The table lists the volume per atom and band gap of 10 crystals that contain oxygen, as calculated with PBEsol+U in VASP. Values of mean atomic mass are taken from the formula and were not calculated.

| crystal | mean atomic mass (u) | volume per atom (Å³) | band gap (eV) |
|---|---|---|---|
| TiAu2MoO6 (P4/mmm) | 63.4 | 11.870 | 0.0 |
| TiIr3O8 (C2/m) | 62.7 | 10.701 | 0.0 |
| PbTiO3 (P4mm) | 60.6 | 12.409 | 1.9 |
| MoSeO2 (P4/mmm) | 51.7 | 17.753 | 0.0 |
| TiIrO4 (P2_1/c) | 50.7 | 10.715 | 0.0 |
| GeO2 (Fd-3m) | 34.9 | 21.679 | 2.4 |
| Cu2SiO4 (I-42m) | 31.3 | 11.336 | 1.1 |
| Na2MoO4 (spinel) | 29.4 | 13.353 | 4.8 |
| LiCuO2 (C2/m) | 25.6 | 8.973 | 0.8 |
| MgV2O6 (C2/m) | 24.7 | 13.160 | 2.7 |

Where the mean atomic mass is higher, the band gap is usually smaller. Not all crystals follow this pattern. For GeO2, the mean atomic mass is 34.9 u and thus higher than the 25.6 u of LiCuO2, while the band gap of GeO2 (2.4 eV) is larger than that of LiCuO2 (0.8 eV). The 4 crystals that contain titanium have a mean band gap of 0.5 eV, against 2.0 eV for the remaining crystals.